Listed here are 10 crystals that contain copper with their density of states near the Fermi level and formation energy. The values come from calculations with PBEsol, run in VASP. The mean atomic mass is not a calculated result. It follows from the chemical formula.

| crystal | mean atomic mass (u) | DOS within 0.2 eV of the Fermi level (states/eV per atom) | formation energy (eV/atom) |
|---|---|---|---|
| CuPt (C2/m) | 129.31 | 0.660 | -0.108 |
| ZnCuH2 (P4/mmm) | 32.74 | 0.241 | 0.480 |
| Cu7Au (P-6m2) | 80.22 | 0.339 | 0.005 |
| GaCu2Au (Heusler) | 98.45 | 0.272 | -0.095 |
| LiYCu4 (F-43m) | 58.34 | 0.609 | -0.183 |
| Al4NiCu2Ir (Pmm2) | 60.74 | 0.327 | -0.514 |
| CuAg2Sb (Pmn2_1) | 100.26 | 0.240 | 0.082 |
| Al2CuAu (P-3m1) | 78.62 | 0.385 | -0.219 |
| Mg3Cu2O5 (R-3m) | 28.00 | 0.701 | -1.815 |
| AlCu7 (I4/mmm) | 58.98 | 0.275 | -0.101 |

A higher density of states near the Fermi level goes, on the whole, with a lower formation energy. Against the trend, CuPt combines a higher density of states near the Fermi level than Al4NiCu2Ir (0.660 states/eV per atom versus 0.327 states/eV per atom) with a higher formation energy (-0.108 eV/atom versus -0.514 eV/atom). A further exception is Cu7Au: its density of states near the Fermi level of 0.339 states/eV per atom is higher than the 0.275 states/eV per atom of AlCu7, yet its formation energy of 0.005 eV/atom is higher than that of AlCu7 (-0.101 eV/atom). Of the crystals listed, ZnCuH2 has the highest formation energy, 0.480 eV/atom, and Mg3Cu2O5 the lowest, -1.815 eV/atom.